This table covers 7 crystals of three elements. Its columns give the minimum direct gaps. The numbers come from LDA calculations run in VASP 6.6.1. The crystal structures were relaxed before these calculations. This was done with another method, HSE06. Note the mean atomic mass in the table. It depends only on the formula and is not a calculation result.

| crystal | structure | mean atomic mass (u) | minimum direct gap (eV) |
|---|---|---|---|
| ZnSiO3 | R-3 | 28 | 4.16 |
| YNbO4 | I4_1/a | 41 | 4.07 |
| SiPbO4 | F-43m | 50 | 1.20 |
| LuNbO4 | I4_1/a | 55 | 3.87 |
| CuBSe2 | I-42d | 58 | 1.37 |
| Ag3AsS4 | Pmn2_1 | 66 | 0.37 |
| SnPb6Te7 | R-3m | 161 | 0.56 |

There is a tendency in the table. Crystals with a larger minimum direct gap generally show a lower mean atomic mass. It holds for most crystals, but not necessarily for all. Not every crystal follows this trend. Compare LuNbO4 with SiPbO4. LuNbO4 has the larger minimum direct gap of the two, 3.87 eV against 1.20 eV. Yet its mean atomic mass is higher, 55 u against 50 u. Some crystals contain oxygen. There are 4 of them. On average, their minimum direct gap is 3.33 eV. For the others, the average is 0.77 eV.